Data on crystals of space group Pmm2 that contain arsenic: lattice parameter a and formation energy

This table gives lattice parameter a and formation energy for 8 crystals of space group Pmm2 that contain arsenic. They were computed in ABINIT 10.8.3 at the PBEsol level.

| crystal | a (Å) | formation energy (eV/atom) |
|---|---|---|
| GaBAsP | 3.53 | −0.09 |
| AlGaAsP | 3.93 | −0.42 |
| Al2AsP | 3.94 | −0.50 |
| GaBiAsP | 4.01 | 0.10 |
| LuGaAsP | 4.05 | −0.48 |
| GaInAsP | 4.05 | −0.25 |
| AlGaSbAs | 4.18 | −0.22 |
| In4SbAsP2 | 4.30 | −0.14 |

In4SbAsP2 has the largest lattice parameter a, 4.30 Å, while GaBAsP has the smallest, 3.53 Å. The lattice parameter a and the formation energy show no clear relation in this table.